# The change in volume per atom and density of states near the Fermi level of point defects in crystals that contain carbon

Using PBEsol in VASP, we obtain the change in volume per atom and density of states near the Fermi level of 12 point defects in crystals that contain carbon. The table below lists the results.

| crystal | crystal structure | defect | change in volume (%) | DOS within 0.4 eV of the Fermi level (states/eV per atom) |
|---|---|---|---|---|
| ZrNb2CN2 | Immm | Ti-doped, cell of 30 atoms | -1.43 | 0.40 |
| HfTaC2 | P4/mmm | 25% N | -1.25 | 0.29 |
| Ta3AlC2 | P6_3/mmc | 16.7% W | -0.81 | 0.31 |
| NbWSiC | Pmm2 | 25% N | -0.73 | 0.41 |
| Hf4Nb2CN5 | P-3m1 | 20% O | 0.24 | 0.29 |
| TaNb3CN3 | Pmm2 | 16.7% O | 0.26 | 0.25 |
| TaCr3CN3 | P3m1 | B-doped, cell of 32 atoms | 0.57 | 0.51 |
| Ta3Nb2C5 | C2/m | 16.7% Hf | 0.94 | 0.33 |
| W2C | P-31m | F-doped, cell of 27 atoms | 1.63 | 0.50 |
| SiGePbC | P3m1 | 11.1% Sb | 1.90 | 0.19 |
| TiTa3C4 | C2/m | 6.25% S | 2.81 | 0.31 |
| ZrHfCN | R3m | Pb-doped, cell of 28 atoms | 2.85 | 0.25 |

Comparing the density of states near the Fermi level with the change in volume per atom, we see no consistent pattern in this table. The density of states near the Fermi level is highest for B-doped TaCr3CN3, at 0.51 states/eV per atom, and lowest for SiGePbC with 11.1% Sb, at 0.19 states/eV per atom.